# Formation energy and density of states near the Fermi level of crystals of four elements: calculated values

The following table presents the formation energy and density of states near the Fermi level of 7 crystals of four elements, as calculated with PBE using GPAW. Of the quantities listed, the mean atomic mass alone is taken from the formula and not from the calculations.

```
crystal            mean atomic mass (u)  formation energy (eV/atom)  DOS within 0.2 eV of the Fermi level (states/eV per atom)
Ca2Zr2Se5S (Amm2)                    69                       -1.38                                                      0.122
Al3NiPtRu (P4mm)                     73                       -0.77                                                      0.297
Zr2TiNiSi4 (Pm)                      50                       -0.62                                                      0.501
TiVSiGe (Pmm2)                       50                       -0.33                                                      0.677
Mn5NiGeSn (Amm2)                     66                        0.03                                                      0.820
Hf4W2BN (P-3m1)                     138                       -0.25                                                      1.026
AlCoCuRh (F-43m)                     63                       -0.30                                                      1.054
```

Crystals with a higher formation energy generally have a higher density of states near the Fermi level as well, although the relation is not strict. A counterexample is provided by Mn5NiGeSn and AlCoCuRh. With a formation energy of 0.03 eV/atom, Mn5NiGeSn exceeds the -0.30 eV/atom of AlCoCuRh in this respect, yet its density of states near the Fermi level is lower: 0.820 states/eV per atom, as opposed to 1.054 states/eV per atom for AlCoCuRh. The density of states near the Fermi level ranges from 0.122 states/eV per atom for Ca2Zr2Se5S to 1.054 states/eV per atom for AlCoCuRh.